Table of calculated gap between filled and empty levels, maximum atomic spin moment and distance to the site's neighbours: point defects in crystals that contain titanium

This table gives calculated values, not measured ones: the gap between filled and empty levels, maximum atomic spin moment and distance to the site's neighbours of 10 point defects in crystals that contain titanium, obtained with r2SCAN in the unnamed code.

```
crystal    crystal structure                      defect  gap between filled and empty levels (eV)  max. spin moment of an atom (μB)  mean distance to neighbours (Å)
Zr3TiO8                P-43m                     6.25% N                                     0.000                               0.5                           1.8804
Ti3SnO8                 Immm                     3.12% N                                     1.564                               0.7                           2.0521
TiNiO3                   R-3  Al-doped, cell of 40 atoms                                     0.000                               1.6                           1.9415
Hf3TiO8                P-43m   Y-doped, cell of 48 atoms                                     0.000                               0.0                           2.1198
TiZnO3                   R-3  In-doped, cell of 40 atoms                                     0.126                               0.3                           2.1625
PbTiO3                P2_1/m  Bi-doped, cell of 30 atoms                                     0.595                               0.2                           2.4355
CaTiGeO5                C2/c  Ga-doped, cell of 32 atoms                                     0.000                               0.3                           1.8320
Mg2TiGeO6                 R3  Ga-doped, cell of 40 atoms                                     0.000                               0.1                           1.9949
Mg2TiO4               spinel                    3.12% Cl                                     1.286                               0.4                           2.3854
ZrTiO4                Pmc2_1  Cl-doped, cell of 24 atoms                                     0.558                               0.3                           2.7565
```

Ranking the crystals by gap between filled and empty levels and by distance to the site's neighbours gives broadly similar orders, with a larger gap between filled and empty levels usually meaning a larger distance to the site's neighbours. Counter to this tendency, the distance to the site's neighbours of Ti3SnO8 with 3.12% N (2.0521 Å) is smaller than that of Cl-doped ZrTiO4 (2.7565 Å), even though the gap between filled and empty levels of Ti3SnO8 with 3.12% N is larger (1.564 eV vs 0.558 eV).